# Calculated values for crystals with the hcp structure: minimum optical phonon frequency and lattice parameter c

Collected below are the minimum optical phonon frequency and lattice parameter c of 7 crystals with the hcp structure, obtained from rev-vdW-DF2 calculations carried out with CP2K.

\begin{tabular}{lrr}
\hline
crystal & min. optical phonon at Γ (cm⁻¹) & c (Å) \\
\hline
In & 47.5 & 5.4255 \\
Hf & 66.0 & 5.0822 \\
Re & 85.8 & 4.4616 \\
Ti & 110.2 & 4.6173 \\
Al & 124.1 & 4.8051 \\
Os & 164.9 & 4.3245 \\
Ru & 193.6 & 4.2751 \\
\hline
\end{tabular}

A larger lattice parameter c generally goes along with a lower minimum optical phonon frequency in this table. The tendency is not without exceptions. Thus Al has a larger lattice parameter c than Re (4.8051 Å against 4.4616 Å), yet its minimum optical phonon frequency is higher: 124.1 cm⁻¹ compared with 85.8 cm⁻¹. Within this set, In shows the largest lattice parameter c and Ru the smallest.